## The defect formation energy, outward shift of the neighbours and maximum shift of a host atom of point defects in crystals that contain germanium

We calculated the defect formation energy, outward shift of the neighbours and maximum shift of a host atom of 12 point defects in crystals that contain germanium. The calculations used PET-OMAD-S and were run in UPET.

| crystal | crystal structure | defect | defect formation energy (eV) | mean outward shift of neighbours (Å) | max. shift of a host atom (Å) |
|---|---|---|---|---|---|
| Ge3C | R3m | Ge-on-C antisite, cell of 28 atoms | 0.398 | 0.311 | 0.36 |
| Si3Ge4Sn | P-43m | Sn-on-Ge antisite, cell of 32 atoms | 0.331 | 0.135 | 0.14 |
| GeTe | R3m | Te-on-Ge antisite, −1.6% biaxial strain in the (0001) plane, cell of 32 atoms | 0.396 | 0.111 | 0.18 |
| PtGe2 | Pnnm | Pt-on-Ge antisite, cell of 24 atoms | 0.408 | 0.096 | 0.31 |
| TiSiGe | C2/c | Ge-on-Ti antisite, cell of 36 atoms | 3.930 | 0.090 | 0.19 |
| LiPd2Ge | Heusler | Ge-on-Pd antisite, cell of 32 atoms | 1.456 | 0.041 | 0.08 |
| Si4GeC3 | P-43m | Si-on-Ge antisite, cell of 32 atoms | -0.270 | -0.018 | 0.02 |
| Ti2SiGe | C2/m | Ti-on-Ge antisite, cell of 32 atoms | 0.265 | -0.028 | 0.19 |
| Si2Ge3Sn | P3m1 | Si-on-Ge antisite (next to 4 Si), cell of 24 atoms | 0.052 | -0.035 | 0.04 |
| Ge3Sn | Cm | Ge-on-Sn antisite (next to 3 Ge and 1 Sn), cell of 24 atoms | -0.217 | -0.118 | 0.14 |
| GeSb2Te2Se2 | – | Sb vacancy (next to 6 Te), sheet, cell of 27 atoms | 0.596 | -0.226 | 0.53 |
| SiGe7 | Amm2 | Si vacancy, cell of 31 atoms | 2.204 | -0.364 | 0.48 |

The largest outward shift of the neighbours belongs to the Ge-on-C antisite in Ge3C, at 0.311 Å. The smallest belongs to the Si vacancy in SiGe7, at -0.364 Å. The maximum shift of a host atom does not follow the outward shift of the neighbours in any clear way here. The defects carry no charge. Their energies refer to the pure elements as the source and sink of atoms.